**Calculated Young's modulus and Poisson's ratio of crystals of two elements**

This table contains the Young's modulus and Poisson's ratio of 8 crystals of two elements. All values were obtained from calculations with vdW-DF3-opt2 in Quantum ESPRESSO 7.5.

| crystal | Young's modulus (GPa) | Poisson's ratio |
|---|---|---|
| ZrN (rock salt) | 385 | 0.254 |
| MgB2 (P6/mmm) | 291 | 0.176 |
| ZnO (rock salt) | 181 | 0.333 |
| Zr3C2 (P-3m1) | 163 | 0.317 |
| Si5Sn (I-4m2) | 125 | 0.233 |
| CuO (rock salt) | 104 | 0.412 |
| CdSe (zinc blende) | 38 | 0.369 |
| HgSe (zinc blende) | 33 | 0.383 |

In most cases, a higher Poisson's ratio is accompanied by a lower Young's modulus. ZnO departs from this tendency: its Poisson's ratio is higher than that of Si5Sn (0.333 against 0.233), yet its Young's modulus is higher (181 GPa against 125 GPa).